Listed below are 10 crystals of space group P-4m2 together with their elastic constant C33, elastic constant C11, Young's modulus and maximum zone-centre phonon frequency without LO shift, as calculated in MACE at the MACE-MPA-0+D3(BJ) level.

| crystal | C33 (GPa) | C11 (GPa) | Young's modulus (GPa) | max. phonon at Γ, no LO shift (cm⁻¹) |
|---|---|---|---|---|
| ZrHfO4 | 303.72 | 349.44 | 132 | 641.96 |
| YGaN2 | 110.78 | 193.95 | 73 | 576.21 |
| YScN2 | 140.78 | 175.69 | 84 | 573.82 |
| NaTiCuN2 | 94.49 | 172.62 | 70 | 507.33 |
| LiInSe2 | 46.75 | 69.73 | 39 | 389.93 |
| GaAlSb2 | 78.41 | 101.25 | 68 | 300.14 |
| AlTlSb2 | 63.70 | 79.82 | 45 | 285.63 |
| GaIn3Sb2As2 | 68.39 | 86.24 | 54 | 215.06 |
| GaIn3Bi2As2 | 65.44 | 72.57 | 42 | 208.53 |
| InAgSe2 | 60.75 | 64.75 | 24 | 197.67 |

As a general trend, a crystal with a higher Young's modulus tends to have a higher elastic constant C11 too. Compare YScN2 with YGaN2. The Young's modulus is 84 GPa for YScN2 and 73 GPa for YGaN2, so YScN2 has the higher Young's modulus, but its elastic constant C11 is lower: 175.69 GPa against 193.95 GPa. Of the crystals listed, ZrHfO4 has the highest elastic constant C11 (349.44 GPa) and InAgSe2 the lowest (64.75 GPa).